Calculated mean nearest-neighbour distance and density for crystals of space group P6/mmm

For 8 crystals of space group P6/mmm, the mean nearest-neighbour distance and density were calculated with PBE+D3(BJ) in GPAW 26.7.0 and collected in the table below.

<table>
<tr><th>crystal</th><th>mean nearest-neighbour distance (Å)</th><th>density (g/cm³)</th></tr>
<tr><td>BaSi2</td><td>2.73</td><td>4.391</td></tr>
<tr><td>LaCu2</td><td>2.70</td><td>7.375</td></tr>
<tr><td>SrSi2</td><td>2.67</td><td>3.608</td></tr>
<tr><td>CaSi2</td><td>2.60</td><td>2.710</td></tr>
<tr><td>NaCu2</td><td>2.55</td><td>5.699</td></tr>
<tr><td>MgCu2</td><td>2.52</td><td>6.074</td></tr>
<tr><td>LiCu2</td><td>2.41</td><td>6.121</td></tr>
<tr><td>WS3</td><td>2.33</td><td>4.237</td></tr>
</table>

Of the crystals listed, BaSi2 had the largest mean nearest-neighbour distance, 2.73 Å, and WS3 had the smallest mean nearest-neighbour distance, 2.33 Å. The density and the mean nearest-neighbour distance showed no evident connection among these crystals. The mean nearest-neighbour distance increased at every step along CaSi2 2.60 Å, SrSi2 2.67 Å, BaSi2 2.73 Å, in which only one element changed, moving down its group.